The table below lists the maximum zone-centre phonon frequency without LO shift, minimum direct gap and mean nearest-neighbour distance of 9 crystals that contain oxygen. All values were calculated with PBE+rVV10L in VASP.

```
crystal                    max. phonon at Γ, no LO shift (cm⁻¹)  minimum direct gap (eV)  mean nearest-neighbour distance (Å)
SiCO4 (F-43m)                                            1291.0                    5.578                                1.410
TiSiO4 (F-43m)                                           1058.8                    4.239                                1.661
SnPbO3 (cubic perovskite)                                 654.6                    2.194                                2.225
WO3 (ReO3 type)                                           569.2                    1.652                                1.914
HfPbO3 (cubic perovskite)                                 562.4                    2.427                                2.241
PbZrO3 (cubic perovskite)                                 537.0                    2.389                                2.259
PbTiO3 (cubic perovskite)                                 474.3                    1.603                                2.137
MgO (rock salt)                                           383.4                    4.528                                2.117
K3AuO (Pm-3m)                                             237.6                    0.532                                2.849
```

Crystals with a larger mean nearest-neighbour distance generally have a lower maximum zone-centre phonon frequency without LO shift, although the relation is not strict. HfPbO3 and MgO do not follow the tendency. The mean nearest-neighbour distance is 2.241 Å for HfPbO3 and 2.117 Å for MgO, so larger for HfPbO3, while the maximum zone-centre phonon frequency without LO shift of HfPbO3 (562.4 cm⁻¹) is higher than that of MgO (383.4 cm⁻¹). The maximum zone-centre phonon frequency without LO shift ranges from 237.6 cm⁻¹ for K3AuO to 1291.0 cm⁻¹ for SiCO4.